**Density of states near the Fermi level and change in volume per atom calculated for point defects in crystals that contain carbon**

For 10 point defects in crystals that contain carbon, the density of states near the Fermi level and change in volume per atom are given in the following table. The values were obtained from calculations with PBEsol in Quantum ESPRESSO 7.5.

| crystal | crystal structure | defect | DOS within 0.4 eV of the Fermi level (states/eV per atom) | change in volume (%) |
|---|---|---|---|---|
| HfTi2CN2 | P3m1 | 25% V | 0.383 | -1.724 |
| Hf5C2N3 | C2/m | 10% W | 0.242 | -1.618 |
| NbC | rock salt | 12.5% N | 0.331 | -0.411 |
| Ta2W3C2N3 | P3m1 | 16.7% H | 0.207 | -0.332 |
| GaMo2C | P6_3/mmc | 25% W | 0.567 | 0.153 |
| Nb2WCN2 | P3m1 | S-doped, cell of 24 atoms | 0.148 | 3.488 |
| TaNbC | Cm | 16.7% P | 0.399 | 4.780 |
| ZrTiCN | R3m | Se-doped, cell of 28 atoms | 0.313 | 4.870 |
| LaB2C2 | P4/mbm | 25% P | 0.223 | 10.297 |
| Hf5CN4 | Immm | 25% Cl | 0.414 | 28.785 |

The highest density of states near the Fermi level in the table is found for GaMo2C with 25% W (0.567 states/eV per atom), and the lowest density of states near the Fermi level for S-doped Nb2WCN2 (0.148 states/eV per atom). The change in volume per atom does not follow the density of states near the Fermi level in any clear way for the crystals listed here.